# Surface energy and mean nearest-neighbour distance for a set of films that contain tantalum

The table lists the surface energy and mean nearest-neighbour distance of 8 films that contain tantalum, all calculated with PET-MAD-S 1.6 in UPET.

```
crystal         crystal structure    film  surface energy (J/m²)  mean nearest-neighbour distance (Å)
Ta2NbW5(100)               I4/mmm   6.8 Å                  3.149                                2.714
TaNb(010)                    Cmmm   4.6 Å                  2.402                                2.709
TaNbP2(100)                  Imm2  10.0 Å                  2.738                                2.478
Ta3NbC4(110)               P4/mmm   6.7 Å                  1.568                                2.164
TaNb2N3(10-10)                R32   8.9 Å                  3.377                                2.144
TaMoN(101)                 P4/nmm  11.4 Å                  3.367                                2.134
TaN(10-10)                  P-62m  12.1 Å                  2.861                                2.083
TaWO4(100)                   Cmmm   7.0 Å                  1.712                                1.947
```

No crystal in the table had a surface energy above that of TaNb2N3(10-10), which was 3.377 J/m², or below that of Ta3NbC4(110), which was 1.568 J/m². Within this table, no clear connection was found between the surface energy of a crystal and its mean nearest-neighbour distance. Splitting the table into the 3 crystals that contain nitrogen and the rest gave mean surface energies of 3.202 J/m² and 2.314 J/m².